Computed volume per atom and density of states near the Fermi level of selected crystals of space group Fm-3m that contain osmium

The calculations used PBEsol as implemented in GPAW. They were carried out for 6 crystals of space group Fm-3m that contain osmium. The table gives the resulting volume per atom and density of states near the Fermi level. The mean atomic mass is not a result of the calculations. It follows from the formula.

| crystal | volume per atom (Å³) | mean atomic mass (u) | DOS within 0.2 eV of the Fermi level (states/eV per atom) |
|---|---|---|---|
| Ba2CaOsO6 | 14.4 | 60.10 | 0.5 |
| Ba2CdOsC6 | 15.9 | 64.94 | 0.6 |
| NaSr2OsS6 | 22.1 | 58.08 | 0.9 |
| GaOs3 | 14.1 | 160.10 | 1.0 |
| AlOs3 | 14.0 | 149.42 | 1.1 |
| Os3Si | 13.7 | 149.69 | 1.3 |

No crystal in the table exceeds the volume per atom of NaSr2OsS6, which is 22.1 Å³. None falls below that of Os3Si, which is 13.7 Å³. Crystals with a higher mean atomic mass mostly have a smaller volume per atom. An exception appears with Ba2CdOsC6 and Ba2CaOsO6. With 64.94 u, Ba2CdOsC6 has the higher mean atomic mass, while Ba2CaOsO6 has 60.10 u. The volume per atom of Ba2CdOsC6, 15.9 Å³, is larger than the 14.4 Å³ of Ba2CaOsO6.